**Computed band gap, effective hole mass and volume per atom for crystals of three elements**

What follows is a table of 20 crystals of three elements with their band gap, effective hole mass and volume per atom, each value calculated with HSE06+D3 in VASP 6.6.1.

```
crystal   structure  band gap (eV)  hole mass (mₑ)  volume per atom (Å³)
Ga2SnI6          R3            2.7            1.13                 42.89
La2Te2S        R-3m            1.7            1.15                 35.62
YSiTe3        P-31m            1.5            0.34                 33.67
InBiTe3         R3m            0.5            0.41                 32.91
InSiTe3       P-31m            1.0            0.39                 31.43
InSbS            Pm            1.5            1.14                 31.43
InBiS3          R3m            1.9            0.84                 24.35
CSO             R3m            6.2            4.12                 22.89
PtSn3S8       P-3m1            2.4            0.71                 22.14
Ba3PbO4        Amm2            2.7            0.40                 20.25
AgCN           P6mm            3.4            1.30                 20.07
BaPb3O4          Pm            2.9            0.93                 19.53
AuCN           P6mm            2.4            1.64                 18.45
CuCN           P6mm            3.0            2.02                 18.00
AsOF             Cc            5.5            1.63                 17.38
TeH6C8         P2_1            2.8            2.49                 12.13
H4C8N           P-1            2.2            3.24                 10.54
H6C8O          P2_1            3.7            3.96                  9.81
TeH27C17        P-1            2.7            1.74                  8.65
MgH6C2       P2_1/c            4.9            1.91                  8.30
```

The effective hole mass follows the band gap fairly well, in the sense that crystals whose band gap is larger mostly have a larger effective hole mass too. Not every pair fits, though. AgCN has a band gap of 3.4 eV and H4C8N one of 2.2 eV, so AgCN is the one with the larger band gap, and still its effective hole mass of 1.30 mₑ is smaller than the 3.24 mₑ of H4C8N.

Of all the crystals in the table, CSO has the largest band gap, at 6.2 eV, while InBiTe3 has the smallest, at 0.5 eV. The mean band gap is 1.2 eV for the 4 crystals that contain indium and 3.2 eV for all the others.